The table below lists the density of states near the Fermi level, formation energy, degree of spin polarisation near the Fermi level and net spin moment per atom of 8 crystals of space group P3m1, calculated with PBE+D3(BJ) in VASP.

```
crystal	DOS within 0.2 eV of the Fermi level (states/eV per atom)	formation energy (eV/atom)	degree of spin polarisation (%)	net moment per atom (μB)
VPBr	0.704	-0.4113	95	0.333
V2TeSe2S	0.529	-0.6467	45	0.294
Hf2VTe3Se3	0.435	-0.8445	48	0.129
VSnSe4	0.427	-0.4317	70	0.182
VMoTeS3	0.420	-0.7768	47	0.110
TiVSeS3	0.388	-1.0287	42	0.124
Ti2VSe4S2	0.362	-1.0594	17	0.108
ZrVSe2S2	0.351	-1.0966	63	0.172
```

Of all the crystals here, VPBr has the largest net spin moment per atom (0.333 μB), while Ti2VSe4S2 has the smallest (0.108 μB). On the whole, the net spin moment per atom tends to be larger where the degree of spin polarisation near the Fermi level is higher. Compare Hf2VTe3Se3 and V2TeSe2S: the degree of spin polarisation near the Fermi level is higher for Hf2VTe3Se3 (48 %, against 45 %), but the net spin moment per atom is smaller (0.129 μB, against 0.294 μB).